Electron affinity and band gap for films with (11-20) faces

Below you will find 15 films with (11-20) faces. Their electron affinity and band gap were computed with optB86b-vdW in VASP. Structure relaxation was done beforehand, using PBE.

```
crystal              crystal structure                     film  electron affinity (eV)  band gap (eV)
AlBN2(11-20)                      P3m1                    8.6 Å                     2.7            2.6
ZnBeO2(11-20)                     P3m1                    4.5 Å                     3.8            2.6
Pb5TeS4(11-20)                    R-3m                    4.3 Å                     3.4            1.6
Al2InAs3(11-20)                   P3m1                    8.3 Å                     4.1            1.2
Al2InN3(11-20)                    P3m1                    9.8 Å                     4.3            1.1
Ga2SbAs(11-20)                    P3m1                    8.4 Å                     4.0            1.0
SiGe2Sn(11-20)                     R3m          8.4 Å, H-capped                     3.8            0.9
CdSnTe2(11-20)                    R-3m                    4.4 Å                     4.3            0.8
Li5Ga5Te8Se2(11-20)                  –  11 Å, Se at the surface                     4.7            0.7
LiGaTe2(11-20)                       –  11 Å, Te at the surface                     4.7            0.6
Ge3Sn(11-20)                       R3m          8.5 Å, H-capped                     4.0            0.6
GaIn2As3(11-20)                      –  11 Å, As at the surface                     4.4            0.6
Si2GeC(11-20)                     P3m1                    7.1 Å                     4.5            0.4
InN(11-20)                    wurtzite                    9.0 Å                     5.2            0.4
Cd2SeS(11-20)                     R-3m                    8.0 Å                     5.2            0.2
```

- If you compare pairs of crystals, the one with the larger band gap mostly has the smaller electron affinity.
- Compare Al2InAs3(11-20) with SiGe2Sn(11-20): Al2InAs3(11-20) has a larger band gap (1.2 eV versus 0.9 eV), and still its electron affinity of 4.1 eV is larger than the 3.8 eV of SiGe2Sn(11-20).
- We see the same kind of exception with Al2InN3(11-20) and Ge3Sn(11-20). With 1.1 eV, Al2InN3(11-20) has a larger band gap than Ge3Sn(11-20) at 0.6 eV, but Al2InN3(11-20) has an electron affinity of 4.3 eV, which is larger than the 4.0 eV found for Ge3Sn(11-20).